The table covers 9 films with (10-10) faces that contain silicon. Its columns give the density of states near the Fermi level and work function, computed with PBE in CP2K. Structural relaxation was done first, with PBEsol, not with the method used for the values here.

```
crystal	crystal structure	film	DOS within 0.2 eV of the Fermi level (states/eV per atom)	work function (eV)
ScHfSi(10-10)	P6_3/mmc	12.1 Å	1.01	3.4
TiCoSi(10-10)	P-62m	20.6 Å	0.84	3.8
NbReSi(10-10)	P-62m	17.7 Å	0.56	4.6
TiSi(10-10)	NiAs type	11.8 Å	0.55	4.4
CaNi2Si(10-10)	P6_3/mmc	10.3 Å	0.55	3.6
AlIr2Si2(10-10)	P-3m1	10.7 Å	0.38	5.0
Co2NiSi6(10-10)	P-3m1	13.1 Å	0.37	4.8
CoNi2Si6(10-10)	P-3m1	13.0 Å	0.31	4.7
Pd2Si(10-10)	P-62m	11.2 Å	0.27	4.6
```

The highest density of states near the Fermi level belongs to ScHfSi(10-10), with 1.01 states/eV per atom. The lowest density of states near the Fermi level belongs to Pd2Si(10-10), with 0.27 states/eV per atom. Compare the density of states near the Fermi level with the work function. In most cases the crystal whose density of states near the Fermi level is higher has the smaller work function. AlIr2Si2(10-10) is an exception. Its density of states near the Fermi level is higher than that of Pd2Si(10-10) (0.38 states/eV per atom against 0.27 states/eV per atom). Yet its work function is larger: 5.0 eV against 4.6 eV.